### Results for crystals of space group Pnnm: lattice parameter b, formation energy and lattice parameter a

The table below lists the lattice parameter b, formation energy and lattice parameter a of 8 crystals of space group Pnnm. All values were calculated with PET-OMAD-S in UPET 0.3.1.

```
crystal  b (Å)  formation energy (eV/atom)  a (Å)
RuS2     5.582                       -0.68   4.50
WMoN2    5.719                       -0.51   4.89
OsP2     5.887                       -0.59   5.10
PtGe2    6.198                       -0.39   5.77
CaCl2    6.373                       -2.45   6.29
RhTe2    6.408                       -0.39   5.41
WSb2     6.959                        0.34   6.34
AlH3     7.348                       -0.01   5.41
```

The formation energy spans from -2.45 eV/atom for CaCl2 to 0.34 eV/atom for WSb2. In most pairs of crystals, the one with the larger lattice parameter b also has the higher formation energy. The tendency does not hold for CaCl2 compared with WMoN2. With 6.373 Å its lattice parameter b is larger than the 5.719 Å of WMoN2, while its formation energy of -2.45 eV/atom is lower than -0.51 eV/atom.